## Films with (10-10) faces and their calculated ionisation energy, minimum direct gap and electron affinity

The table below lists the ionisation energy, minimum direct gap and electron affinity of 14 films with (10-10) faces, all calculated with PBE+D3(BJ) in GPAW. Before these calculations, all structures were relaxed with PBEsol.

| crystal | crystal structure | film | ionisation energy (eV) | minimum direct gap (eV) | electron affinity (eV) |
|---|---|---|---|---|---|
| MgSe(10-10) | wurtzite | 11.0 Å | 6.2 | 2.683 | 3.544 |
| ZnS(10-10) | wurtzite | 6.6 Å | 5.9 | 2.429 | 3.520 |
| Zn2TeSe(10-10) | – | 7 Å, Se at the surface | 5.7 | 1.893 | 3.768 |
| CdTe(10-10) | wurtzite | 4.0 Å | 5.3 | 1.778 | 3.505 |
| Sr2MgH6(10-10) | P-3m1 | 18.7 Å | 2.9 | 1.663 | 1.196 |
| LiGaS2(10-10) | P-3m1 | 15.3 Å | 6.2 | 1.605 | 4.786 |
| GaP(10-10) | wurtzite | 13.3 Å | 5.2 | 1.595 | 3.783 |
| Mg4CdO5(10-10) | – | 14 Å, Cd at the surface | 5.4 | 1.531 | 3.901 |
| BP(10-10) | wurtzite | 16.5 Å | 4.9 | 1.365 | 4.465 |
| CdSe(10-10) | – | 15 Å, Se at the surface | 5.7 | 1.109 | 4.563 |
| ZnO(10-10) | wurtzite | 11.2 Å | 5.8 | 0.913 | 4.864 |
| ZnTe(10-10) | P6_422 | 13.5 Å | 4.9 | 0.855 | 4.056 |
| HgTe(10-10) | P3_121 | 6.5 Å | 4.8 | 0.704 | 4.277 |
| GaSb(10-10) | wurtzite | 14.9 Å | 4.4 | 0.622 | 3.970 |

- There is a general tendency for the minimum direct gap to be smaller in crystals whose electron affinity is larger.
- The tendency does not hold for every pair. LiGaS2(10-10) has the larger electron affinity (4.786 eV against 3.970 eV for GaSb(10-10)), yet its minimum direct gap of 1.605 eV is larger than that of GaSb(10-10), at 0.622 eV.
- MgSe(10-10) and CdTe(10-10) have nearly the same electron affinity, 3.544 eV and 3.505 eV, but clearly different values of the minimum direct gap, 2.683 eV and 1.778 eV.
- The 3 crystals that contain magnesium have a mean minimum direct gap of 1.959 eV, while the remaining ones average 1.352 eV.